## Arsenic-doped crystals and their calculated substitution energy, change in volume per atom and distance to the site's neighbours

For 10 arsenic-doped crystals, the substitution energy, change in volume per atom and distance to the site's neighbours given below were calculated at the SevenNet-l3i5 level using SevenNet 0.13.0.

<table>
<tr><th>crystal</th><th>crystal structure</th><th>defect</th><th>substitution energy (eV)</th><th>change in volume (%)</th><th>mean distance to neighbours (Å)</th></tr>
<tr><td>BPO4</td><td>I-4</td><td>As-doped, cell of 30 atoms</td><td>3.9</td><td>1.773</td><td>1.71</td></tr>
<tr><td>SiC3</td><td>P3m1</td><td>As-doped, cell of 36 atoms</td><td>1.9</td><td>0.985</td><td>1.92</td></tr>
<tr><td>GeSn3O8</td><td>Immm</td><td>As-doped, cell of 24 atoms</td><td>5.6</td><td>10.674</td><td>2.09</td></tr>
<tr><td>Si7C</td><td>R3</td><td>As-doped, cell of 32 atoms</td><td>0.0</td><td>0.458</td><td>2.11</td></tr>
<tr><td>ScGa2N3</td><td>P6_3mc</td><td>As-doped, cell of 48 atoms</td><td>1.9</td><td>2.497</td><td>2.41</td></tr>
<tr><td>MgZnSe2</td><td>P3m1</td><td>As-doped, cell of 36 atoms</td><td>1.6</td><td>0.109</td><td>2.45</td></tr>
<tr><td>MgGeP2</td><td>I-42d</td><td>As-doped, cell of 32 atoms</td><td>0.1</td><td>0.716</td><td>2.53</td></tr>
<tr><td>ZnCd2HgTe4</td><td>P3m1</td><td>As-doped, cell of 32 atoms</td><td>0.6</td><td>−1.032</td><td>2.58</td></tr>
<tr><td>Nb3Ge</td><td>Pm-3n</td><td>As-doped, cell of 32 atoms</td><td>−0.3</td><td>−0.066</td><td>2.90</td></tr>
<tr><td>In</td><td>bcc</td><td>As-doped, cell of 32 atoms</td><td>0.0</td><td>−0.589</td><td>3.07</td></tr>
</table>

Among the crystals listed, As-doped GeSn3O8 has the highest substitution energy (5.6 eV) and As-doped Nb3Ge the lowest (−0.3 eV). In general, the substitution energy is lower where the distance to the site's neighbours is larger, although the trend is not strict. The tendency does not hold for As-doped ZnCd2HgTe4 and As-doped Si7C. Although As-doped ZnCd2HgTe4 has a larger distance to the site's neighbours (2.58 Å, against 2.11 Å for As-doped Si7C), its substitution energy of 0.6 eV is higher than the 0.0 eV of As-doped Si7C.